Calculations with PBE+D3(BJ) in VASP gave the mean nearest-neighbour distance, minimum direct gap and density of 7 crystals of space group Cmmm, which are collected in the table.

```
crystal	mean nearest-neighbour distance (Å)	minimum direct gap (eV)	density (g/cm³)
TiH2Br2	2.05	0.742	3.2
BaS2	2.49	1.440	4.0
HfI2F2	2.33	1.613	5.1
SiGeN2F2	1.88	1.854	4.5
TaSbF8	1.97	2.475	5.2
SiGeO4	1.82	2.739	5.2
TiSnF8	1.89	3.629	4.0
```

Of all entries, TiSnF8 has the largest minimum direct gap (3.629 eV) and TiH2Br2 the smallest (0.742 eV). A larger minimum direct gap mostly goes together with a smaller mean nearest-neighbour distance in this table. An exception is found in BaS2 and TiH2Br2: the minimum direct gap of BaS2 is larger (1.440 eV against 0.742 eV), but its mean nearest-neighbour distance of 2.49 Å is larger than the 2.05 Å of TiH2Br2.